### Maximum atomic spin moment and work function across films with (110) faces

Below you'll find maximum atomic spin moment and work function for 10 films with (110) faces. These are calculated values. I used SIESTA 5.4.2 with PBE. All crystal structures come from an earlier relaxation with PBEsol.

| crystal | crystal structure | film | max. spin moment of an atom (μB) | work function (eV) |
|---|---|---|---|---|
| VNiSi(110) | half-Heusler | 3.8 Å | 1.100 | 4.132 |
| CoNiCu(110) | I4mm | 5.2 Å | 1.911 | 4.564 |
| VNiP(110) | half-Heusler | 3.8 Å | 1.983 | 3.906 |
| CoPt(110) | P4/mmm | 7.5 Å | 2.016 | 4.912 |
| Fe(110) | bcc | 9.8 Å | 2.607 | 4.597 |
| FeCo(110) | CsCl type | 4.0 Å | 2.894 | 4.443 |
| MnGa(110) | P4/mmm | 11.3 Å | 3.161 | 4.402 |
| Mn2ZnAl(110) | P4/mmm | 5.7 Å | 3.187 | 4.046 |
| Mn2AlCo(110) | F-43m | 4.0 Å | 3.944 | 3.980 |
| Mn2AuIr(110) | P4/mmm | 5.9 Å | 4.216 | 4.362 |

CoPt(110) has the largest work function, at 4.912 eV. VNiP(110) has the smallest, at 3.906 eV. There is no clear trend between work function and maximum atomic spin moment in these crystals.